Crystals of two elements compared by formation energy, mean nearest-neighbour distance and density

The table lists the formation energy, mean nearest-neighbour distance and density of 10 crystals of two elements, calculated with PET-OMAD-S in UPET 0.3.1. The mean atomic masses were not computed but derived from the formulas.

| crystal | formation energy (eV/atom) | mean nearest-neighbour distance (Å) | density (g/cm³) | mean atomic mass (u) |
|---|---|---|---|---|
| Ti2B (Fd-3m) | -0.2478 | 2.179 | 4.2 | 35.5 |
| Bi2Se (I4_1/amd) | -0.1510 | 2.924 | 8.8 | 165.6 |
| SnP3 (R-3m) | -0.0576 | 2.339 | 4.3 | 52.9 |
| WMo3 (R-3m) | -0.0024 | 2.716 | 12.7 | 117.9 |
| TaNb (P4/mmm) | 0.0013 | 2.836 | 12.9 | 136.9 |
| Ti2Nb5 (C2/m) | 0.0193 | 2.771 | 7.7 | 80.0 |
| NbRe3 (P2/m) | 0.0533 | 2.683 | 17.7 | 162.9 |
| Ga5Hg (P-6m2) | 0.0550 | 2.928 | 8.0 | 91.5 |
| PdIr (WC type) | 0.1545 | 2.719 | 17.4 | 149.3 |
| Au8S (Immm) | 0.2490 | 2.483 | 16.3 | 178.6 |

Au8S and Ti2B mark the two ends of the range in formation energy, with 0.2490 eV/atom and -0.2478 eV/atom. Most crystals with a higher density also have a higher formation energy, with some exceptions. TaNb and Ga5Hg go against this. TaNb has the higher density (12.9 g/cm³ against 8.0 g/cm³), yet its formation energy, 0.0013 eV/atom, is lower than that of Ga5Hg, 0.0550 eV/atom.